**Surface energy and mean nearest-neighbour distance for a set of films that contain nitrogen**

We report the surface energy and mean nearest-neighbour distance of 11 films that contain nitrogen, calculated at the PET-OMat-S level with UPET 0.3.1.

```
crystal,crystal structure,film,surface energy (J/m²),mean nearest-neighbour distance (Å)
AlWCN(11-20),P3m1,9.4 Å,1.6,1.9242
Ce2AsN(11-20),R-3m,5.6 Å,0.9,2.5157
CoN(110),zinc blende,7.5 Å,1.1,1.7904
Nb3MoCN2(100),I4mm,6.5 Å,1.3,2.1119
MgHf2IN3(110),P4/mmm,6.7 Å,0.6,2.2941
HfTiN(010),Cmmm,3.7 Å,2.3,2.1077
Zr2AlN(10-10),P6_3/mmc,11.3 Å,1.9,2.3935
B2PN(11-20),P3m1,10.1 Å,-0.1,1.6415
B3P2N(100),Imm2,9.0 Å,1.1,1.6732
VW2CN2(010),Amm2,5.7 Å,2.5,2.0571
Ta3CN2(010),Ama2,13.5 Å,3.0,2.0656
```

Across these crystals, the surface energy gives little guide to the mean nearest-neighbour distance. The 4 crystals that contain carbon have a mean surface energy of 2.1 J/m², compared with 1.1 J/m² for the rest.